Minimum direct gap and effective electron mass of crystals of three elements

This table presents the minimum direct gap and effective electron mass of 20 crystals of three elements. The values were computed with r2SCAN using VASP. The crystal structures used in these calculations had previously been relaxed with PBEsol. Mean atomic masses are fixed by the chemical formula and therefore require no calculation.

```
crystal           minimum direct gap (eV)  mean atomic mass (u)  electron mass (mₑ)
Y3Sn6N11 (P4bm)                     1.313                  56.7               0.225
ScBiO3 (R3m)                        3.831                  60.4               0.484
Al4GaP5 (R3m)                       2.609                  33.3               0.334
ZnSiO3 (R-3c)                       3.386                  28.3               0.334
InAlN2 (Cm)                         2.360                  42.5               0.191
Zn3CdTe4 (P3m1)                     1.523                 102.4               0.117
Si3GeC4 (Cm)                        3.158                  25.6               0.355
Hf2SeS3 (Imm2)                      0.557                  88.7               0.294
ScAlO3 (C2/m)                       5.059                  24.0               1.380
Li8HfO6 (R-3)                       6.411                  22.0               1.541
LaTaO4 (P-4m2)                      2.923                  64.0               0.837
Mg8SeS7 (P3m1)                      3.448                  31.1               0.272
AlInO3 (Cm)                         2.815                  38.0               0.298
Al5SbAs4 (I-4m2)                    1.529                  55.6               0.352
Si3Pb3N8 (Pm)                       0.497                  58.4               0.239
CdPbSe2 (R-3m)                      1.130                 119.4               0.202
Hf3GeO8 (P2/m)                      3.082                  61.3               0.550
Zr4Se3S5 (Cm)                       0.347                  63.5               0.258
ZnCd3Te4 (Cm)                       1.357                 114.1               0.105
LiBiO3 (R-3)                        1.848                  52.8               0.390
```

A larger minimum direct gap is usually accompanied by a larger effective electron mass in this table. Not every crystal fits. Mg8SeS7 has a larger minimum direct gap than LiBiO3 (3.448 eV against 1.848 eV), but a smaller effective electron mass (0.272 mₑ against 0.390 mₑ).